In the table I have put together the ionisation energy and mean nearest-neighbour distance of 9 films that contain barium. I calculated every value myself in GPAW at the PBEsol level.

| crystal | crystal structure | film | ionisation energy (eV) | mean nearest-neighbour distance (Å) |
|---|---|---|---|---|
| BaCl2(001) | Pnma | 18.7 Å | 6.557 | 3.05 |
| BaMgC2O6(11-20) | R-3m | 7.5 Å | 6.465 | 1.50 |
| BaBr2(001) | Pnma | 19.7 Å | 6.160 | 3.21 |
| BaPbTe2(110) | – | 10 Å, Pb at the surface | 5.331 | 3.20 |
| BaTiSe3(11-20) | P3m1 | 4.5 Å | 5.044 | 2.50 |
| BaP2C(10-10) | R-3m | 7.5 Å | 4.458 | 1.99 |
| BaCu2S2(100) | I4/mmm | 7.7 Å | 3.770 | 2.42 |
| BaGe3(10-11) | P6_3/mmc | 3.8 Å | 3.697 | 2.72 |
| BaCdAsF(100) | P4/nmm | 10.9 Å | 3.596 | 2.62 |

I could not find any clear relation between the mean nearest-neighbour distance and the ionisation energy in this table. Of all the crystals in the table, BaCl2(001) has the highest ionisation energy (6.557 eV) and BaCdAsF(100) the lowest (3.596 eV).